The minimum direct gaps shown below were not measured but calculated, with r2SCAN in GPAW 26.7.0, for 13 crystals that contain tellurium. The structures used here were not relaxed with the same method but had been relaxed beforehand with PBEsol. The mean atomic mass is listed only for comparison, since it can be found from the formula without any calculation.

```
crystal           mean atomic mass (u)  minimum direct gap (eV)
Zn4TeO7 (F-43m)                     42                    0.270
Ge3SnTe4 (Cm)                      106                    0.273
Pb2TeS (R-3m)                      144                    0.742
Zn2TeS (P3m1)                       73                    0.766
ReTeS (F-43m)                      115                    0.771
CaGaInTe4 (I-4)                    105                    1.095
CdPbTeSe (P3m1)                    132                    1.391
Zn5Te2Se3 (Imm2)                    82                    1.421
CdPbTe2 (P3m1)                     144                    1.705
MgCdTe2 (P3m1)                      98                    1.909
Ca4Te3Se (Pm-3m)                    78                    1.976
NaLaTe2 (R-3m)                     104                    2.494
KYTe2 (R-3m)                        96                    2.535
```

If we sort the table by minimum direct gap, KYTe2 comes out on top with 2.535 eV, and Zn4TeO7 sits at the bottom with 0.270 eV. If we compare the mean atomic mass with the minimum direct gap, no clear pattern appears in these data. If we separate the crystals that contain sulfur from the others, we find a mean minimum direct gap of 0.760 eV for these 3 and 1.507 eV for the remaining ones.